Calculations with r2SCAN in the unnamed code gave the maximum atomic spin moment, maximum gap near the Fermi level and substitution energy of 13 fluorine-doped crystals. The table shows the results.

```
crystal      crystal structure                     defect  max. spin moment of an atom (μB)  max. gap near the Fermi level (eV)  substitution energy (eV)
ThO2                  fluorite  F-doped, cell of 24 atoms                              0.04                                4.69                     1.625
Mg2SiO4                  P-3m1  F-doped, cell of 42 atoms                              0.12                                3.10                     3.009
Na2SO4                    Fddd  F-doped, cell of 28 atoms                              0.14                                3.03                     0.965
CaSeO4                  I4_1/a  F-doped, cell of 24 atoms                              0.17                                2.82                    -0.658
ZrHf3O8                   P2/m  F-doped, cell of 24 atoms                              0.19                                3.62                     1.237
TiO2                    P3_121  F-doped, cell of 27 atoms                              0.21                                3.79                     0.745
YScSiO5                     C2  F-doped, cell of 32 atoms                              0.27                                4.72                     2.223
Y2Ti2O7                  Fd-3m  F-doped, cell of 44 atoms                              0.29                                2.90                    -0.085
Ca2PtO4                   Pbam  F-doped, cell of 28 atoms                              0.49                                0.74                    -0.665
Ba2LaRuO6                  R-3  F-doped, cell of 30 atoms                              1.73                                0.90                    -1.280
LiLa2FeO6                  R-3  F-doped, cell of 40 atoms                              2.40                                1.00                    -1.708
MgCr2O4               I4_1/amd  F-doped, cell of 28 atoms                              2.69                                1.49                     1.314
CaFe2Si4O12                 C2  F-doped, cell of 38 atoms                              3.88                                1.68                    -0.222
```

There is a trend between the maximum gap near the Fermi level and the substitution energy. Crystals with a larger maximum gap near the Fermi level mostly show a higher substitution energy. F-doped TiO2 and F-doped MgCr2O4 break the pattern. The maximum gap near the Fermi level is 3.79 eV for F-doped TiO2 and 1.49 eV for F-doped MgCr2O4. The substitution energy is 0.745 eV for F-doped TiO2 and 1.314 eV for F-doped MgCr2O4, so that of F-doped TiO2 is lower. We can split the table in two. The 3 crystals that contain silicon average 1.670 eV in substitution energy. The others average 0.149 eV. All defects are neutral, and their energies refer to exchange of atoms with the pure elements.